Poisson's ratio and shear modulus in crystals that contain palladium

The following table gives Poisson's ratio and shear modulus for 9 crystals that contain palladium. Each value is a calculated one. The method is LDA, and the program is GPAW 26.7.0.

| crystal | structure | Poisson's ratio | shear modulus (GPa) |
|---|---|---|---|
| PdGe2 | fluorite | 0.4657 | 8.66 |
| Li2AuPd | Heusler | 0.3719 | 26.16 |
| LaPdPb2 | P4/mmm | 0.3446 | 27.74 |
| Hg2Pd | P4/mmm | 0.3692 | 29.20 |
| ScPd2Sn | Heusler | 0.3924 | 35.84 |
| LuPdSb | half-Heusler | 0.2978 | 53.10 |
| BaPd2P2 | I4/mmm | 0.2979 | 53.24 |
| ScPdSb | half-Heusler | 0.3050 | 53.98 |
| VPd | P4/mmm | 0.2946 | 113.95 |

Of all crystals here, PdGe2 has the highest Poisson's ratio, with 0.4657. At the other end is VPd, with 0.2946. The Poisson's ratio and the shear modulus tend to move in opposite directions. A higher Poisson's ratio usually goes with a lower shear modulus. ScPd2Sn and LaPdPb2 break the pattern. The Poisson's ratio is 0.3924 for ScPd2Sn and 0.3446 for LaPdPb2. The shear modulus is 35.84 GPa for ScPd2Sn and 27.74 GPa for LaPdPb2, so that of ScPd2Sn is higher. The Poisson's ratio of LuPdSb (0.2978) is close to that of VPd (0.2946). The shear modulus is not. It is 53.10 GPa for LuPdSb and 113.95 GPa for VPd.